Computed band gaps in crystals that contain sulfur

For 17 crystals that contain sulfur, the band gaps were calculated with TPSS, using VASP. The values are collected below. Before these calculations, the structures had been relaxed with HSE06. Mean atomic masses are given for comparison. They follow from the formula and are not an output of the calculations.

| crystal | band gap (eV) | mean atomic mass (u) |
|---|---|---|
| Mg2AlAgS4 (I-4) | 2.510 | 39 |
| In2S3 (Cc) | 1.915 | 65 |
| Cu4SeC4S3N4 (R3m) | 2.324 | 33 |
| Pb8TeSe3S4 (Pm) | 0.355 | 134 |
| Pb2SeS (R-3m) | 0.415 | 131 |
| In2S3 (R-3c) | 0.722 | 65 |
| AlAuS2 (P3m1) | 1.251 | 72 |
| AlAgS2 (P3m1) | 1.943 | 50 |
| HfCd2Cu4SnS8 (Amm2) | 0.569 | 65 |
| CdCu2SnS4 (I-42m) | 0.167 | 61 |
| CuCSN (R3m) | 2.427 | 30 |
| HfS2 (Pca2_1) | 1.237 | 81 |
| ZnHg2PbS4 (R3m) | 0.601 | 100 |
| HfCdCu2S4 (I-42m) | 1.241 | 68 |
| Cu2SeC2SN2 (Pm) | 2.213 | 36 |
| Mg2AlAgS4 (Ama2) | 1.625 | 39 |
| Cu4Se3C4SN4 (R3m) | 2.126 | 39 |

No crystal here has a band gap above that of Mg2AlAgS4 (I-4), which is 2.510 eV, and none has one below that of CdCu2SnS4, which is 0.167 eV. Crystals with a higher mean atomic mass mostly have a smaller band gap, though not in every case. HfS2 and CdCu2SnS4 go the other way. Although the mean atomic mass of HfS2 is higher (81 u versus 61 u), its band gap of 1.237 eV is larger than the 0.167 eV found for CdCu2SnS4. Split by whether they contain carbon, the crystals give mean band gaps of 2.272 eV (the 4 that do) and 1.119 eV (the rest).